**Table of elastic constant C12, minimum optical phonon frequency and elastic constant C44: crystals of space group P-6m2**

Below are elastic constant C12, minimum optical phonon frequency and elastic constant C44 for 8 crystals of space group P-6m2. The values come from SevenNet-0 calculations run in SevenNet. Mean atomic mass is a property of the formula, not a result of these runs.

```
crystal    C12 (GPa)  min. optical phonon at Γ (cm⁻¹)  C44 (GPa)  mean atomic mass (u)
Zr2V            89.2                              -82       17.0                 77.80
MgCuO2         138.0                              180       63.8                 29.96
Ru4SiGe        311.2                              -81       16.9                 84.17
Hf2V            99.1                              -79       15.8                135.97
Cu7Ag          112.5                              -76        5.9                 69.09
ScAlIn2O6      154.8                               78       69.6                 39.76
Ti2V           101.7                              -94       11.1                 48.89
Na2AgSbO4      180.4                               18        4.2                 42.45
```

The minimum optical phonon frequency ranges from -94 cm⁻¹ for Ti2V to 180 cm⁻¹ for MgCuO2. Crystals with a higher mean atomic mass mostly have a lower minimum optical phonon frequency. Hf2V and Ti2V go against this. Hf2V has the higher mean atomic mass (135.97 u against 48.89 u), yet its minimum optical phonon frequency is higher: -79 cm⁻¹ against -94 cm⁻¹. Down the group the minimum optical phonon frequency climbs without a break: Ti2V -94 cm⁻¹, Zr2V -82 cm⁻¹, Hf2V -79 cm⁻¹. Any negative value among the phonon frequencies stands for an imaginary frequency. The structure is then not stable in this form.